# Mean nearest-neighbour distance and basal-plane Drude plasma energy for a set of crystals of two elements

For 10 crystals of two elements, the mean nearest-neighbour distance and basal-plane Drude plasma energy given here were calculated with PBEsol, using the unnamed code.

| crystal | mean nearest-neighbour distance (Å) | basal-plane Drude plasma energy (eV) |
|---|---|---|
| TaC (P-62m) | 2.16 | 2.9 |
| Sc2C (CdI2 type) | 2.26 | 3.1 |
| Nb2C (CdI2 type) | 2.18 | 3.2 |
| TiNi (P4/nmm) | 2.47 | 4.2 |
| Nb3In (P4/mmm) | 2.85 | 4.3 |
| NbC (WC type) | 2.26 | 5.6 |
| TaV (P4/nmm) | 2.66 | 7.4 |
| Sn2O (CdI2 type) | 2.48 | 8.4 |
| NbP2 (P6/mmm) | 2.52 | 8.6 |
| AlP2 (P6/mmm) | 2.53 | 12.2 |

Of all entries, TaC has the smallest mean nearest-neighbour distance at 2.16 Å, and Nb3In the largest at 2.85 Å. As a rule, though with some exceptions, the crystals with the higher basal-plane Drude plasma energies also have the larger mean nearest-neighbour distances. Sn2O goes against this trend. Its basal-plane Drude plasma energy is higher than that of Nb3In, 8.4 eV against 4.3 eV. Yet its mean nearest-neighbour distance is smaller, 2.48 Å against 2.85 Å. A further case of this kind is NbP2 compared with TaV. Although NbP2 has the higher basal-plane Drude plasma energy of the two, at 8.6 eV against 7.4 eV, its mean nearest-neighbour distance is smaller, at 2.52 Å against 2.66 Å.